# Table of work function, surface energy and mean nearest-neighbour distance for films that contain iridium

Calculated with PBE in GPAW, the work function, surface energy and mean nearest-neighbour distance of 11 films that contain iridium are collected in the table below.

| crystal | crystal structure | film | work function (eV) | surface energy (J/m²) | mean nearest-neighbour distance (Å) |
|---|---|---|---|---|---|
| CoIrSiGe(100) | P2_1 | 13.9 Å | 4.541 | 1.54 | 2.344 |
| Ir2P(111) | antifluorite | 12.9 Å | 4.962 | 1.85 | 2.401 |
| TaIrSi(010) | Pnma | 7.6 Å | 4.845 | 2.83 | 2.477 |
| LaIr2As2(110) | P4/nmm | 4.3 Å | 3.424 | 0.84 | 2.497 |
| Co2Ir(001) | C2/c | 10.4 Å | 5.142 | 2.19 | 2.525 |
| ZnRhIrGe(110) | F-43m | 8.6 Å | 4.950 | 1.12 | 2.561 |
| GaIr(110) | CsCl type | 10.8 Å | 4.940 | 1.11 | 2.588 |
| LaIrGe3(100) | I4mm | 8.9 Å | 4.104 | 0.95 | 2.600 |
| IrTe2(10-10) | CdI2 type | 10.2 Å | 4.750 | 0.68 | 2.603 |
| PdIr(110) | P4/mmm | 9.7 Å | 5.240 | 2.12 | 2.679 |
| IrW(001) | Pmma | 19.4 Å | 5.066 | 2.48 | 2.724 |

Crystals with a higher surface energy mostly have a larger work function as well. Compared with Ir2P(111), TaIrSi(010) has the higher surface energy (2.83 J/m² against 1.85 J/m²), yet its work function, at 4.845 eV against 4.962 eV, is smaller. The highest surface energy in the table belongs to TaIrSi(010) (2.83 J/m²), the lowest to IrTe2(10-10) (0.68 J/m²).